# Computed degree of spin polarisation near the Fermi level and net spin moment per atom in crystals that contain phosphorus

The table lists the degree of spin polarisation near the Fermi level and net spin moment per atom of 7 crystals that contain phosphorus, calculated with LAK in VASP. Structural relaxation was done beforehand with PBE, a different method from that of the calculations themselves. Unlike the other columns, the mean atomic mass is not calculated but taken from the formula of each crystal.

| crystal | structure | degree of spin polarisation (%) | net moment per atom (μB) | mean atomic mass (u) |
|---|---|---|---|---|
| FePtP | P-62m | 32.87 | 1.00 | 94.0 |
| Fe2BiP | P-6m2 | 30.03 | 1.18 | 87.9 |
| Mn2AsP | Pmc2_1 | 18.21 | 1.15 | 53.9 |
| MnNiP | P-62m | 15.63 | 1.14 | 48.2 |
| MnP | NiAs type | 38.21 | 1.41 | 43.0 |
| Mn2AlP | P2_1 | 44.64 | 1.04 | 42.0 |
| KMnP | P4/nmm | 11.52 | 1.01 | 41.7 |

There is no obvious connection here between the net spin moment per atom and the degree of spin polarisation near the Fermi level. With 1.00 μB and 1.01 μB, FePtP and KMnP are nearly matched in net spin moment per atom. In degree of spin polarisation near the Fermi level, however, they differ clearly: 32.87 % for FePtP and 11.52 % for KMnP.